Electron affinity, band gap and ionisation energy in a set of films with (100) faces

I used VASP with HSE03 to calculate the electron affinity, band gap and ionisation energy of 8 films with (100) faces, and the table lists the results. The crystal structures were relaxed beforehand with a different method, PBEsol.

```
crystal           crystal structure              film  electron affinity (eV)  band gap (eV)  ionisation energy (eV)
LaCuSeO(100)                 P4/nmm             6.0 Å                    2.10          1.716                   3.816
MgGeN2(100)                  Pna2_1             5.5 Å                    3.10          2.436                   5.535
SiGe3(100)                    P-4m2  13.9 Å, H-capped                    3.34          1.329                   4.669
PbTe(100)                 NiAs type             8.9 Å                    3.81          0.841                   4.654
In3As2N(100)                   Imm2             6.0 Å                    4.20          1.181                   5.381
AlGaInBiSb4(100)                I-4            12.8 Å                    4.32          0.862                   5.183
Ga3As2P(100)                   Imm2             5.9 Å                    4.75          0.664                   5.416
Al6SbAs2P3(100)                  C2             6.0 Å                    5.06          0.468                   5.532
```

The electron affinity is largest for Al6SbAs2P3(100) and smallest for LaCuSeO(100), with values of 5.06 eV and 2.10 eV. Crystals with a larger band gap mostly have a smaller electron affinity.

The tendency does not hold for MgGeN2(100) and LaCuSeO(100). The band gap is 2.436 eV for MgGeN2(100) and 1.716 eV for LaCuSeO(100), so it is larger for MgGeN2(100), whereas the electron affinity of MgGeN2(100) (3.10 eV) is larger than that of LaCuSeO(100) (2.10 eV). The mean electron affinity is 4.67 eV for the 3 crystals that contain arsenic and 3.33 eV for the others.